Calculated band gap and mean nearest-neighbour distance of crystals of four elements

This table holds calculated band gap and mean nearest-neighbour distance for 12 crystals of four elements. The method was r2SCAN, and the program was the unnamed code. The column of mean atomic mass needs no calculation. The formula fixes it.

```
crystal      structure  band gap (eV)  mean nearest-neighbour distance (Å)  mean atomic mass (u)
LaY2H6F3          R-3m            2.3                               2.1759                 31.65
YSc2GaN4        I4/mmm            0.9                               2.1753                 38.07
ScGa4In3O12       C2/m            2.6                               1.9820                 43.01
ZrHf2TiO8         Immm            3.0                               2.0171                 52.01
Ba2TiSnO6         Amm2            2.8                               2.1263                 53.72
Zr2NbMo3N6        P3m1            0.0                               2.1767                 53.94
Sr2ZrPbO6       P4/mmm            1.2                               2.2523                 56.97
ZrNb2Pb3O9        Cmmm            0.0                               2.1970                 69.51
ZrHfCN            C2/m            0.0                               2.2914                 73.93
ZrZnCu2Se4         I-4            1.1                               2.4468                 74.95
Ca3Ag3SbAs2      P-62m            0.0                               2.8785                 79.49
TiRe3Te4S4         R3m            0.0                               2.4713                103.76
```

- Of all entries, Ca3Ag3SbAs2 shows the largest mean nearest-neighbour distance, 2.8785 Å. At the other end is ScGa4In3O12, with 1.9820 Å.
- A higher mean atomic mass usually goes with a larger mean nearest-neighbour distance in this table.
- The trend fails for ZrHf2TiO8 against LaY2H6F3. Mean atomic mass: 52.01 u and 31.65 u. Mean nearest-neighbour distance: 2.0171 Å and 2.1759 Å. The mean nearest-neighbour distance of ZrHf2TiO8 is smaller despite the higher mean atomic mass.